Results for films that contain copper: work function and mean nearest-neighbour distance

The table lists the work function and mean nearest-neighbour distance of 6 films that contain copper, calculated with RPBE in SIESTA.

| crystal | crystal structure | film | work function (eV) | mean nearest-neighbour distance (Å) |
|---|---|---|---|---|
| CuAuSn8(010) | C222 | 5.9 Å | 3.6 | 2.8180 |
| Li7La3Cu2Bi6(10-10) | – | 12 Å, Cu at the surface | 4.0 | 2.8305 |
| NiCu4Ag(010) | Cm | 5.5 Å | 4.2 | 2.5627 |
| CuAgPd(001) | – | 9 Å, Cu at the surface | 4.3 | 2.6433 |
| CuO(101) | P4_2/mmc | 10.3 Å | 5.3 | 1.9282 |
| CuAg2Sn(100) | Pmmn | 7.1 Å | 4.1 | 2.9010 |

Crystals with a larger work function mostly have a smaller mean nearest-neighbour distance, though not without exception. Compare CuAg2Sn(100) and CuAuSn8(010): the work function is 4.1 eV for CuAg2Sn(100) and 3.6 eV for CuAuSn8(010), yet the mean nearest-neighbour distance of CuAg2Sn(100), 2.9010 Å, is larger than that of CuAuSn8(010), 2.8180 Å. The work function ranges from 3.6 eV for CuAuSn8(010) to 5.3 eV for CuO(101).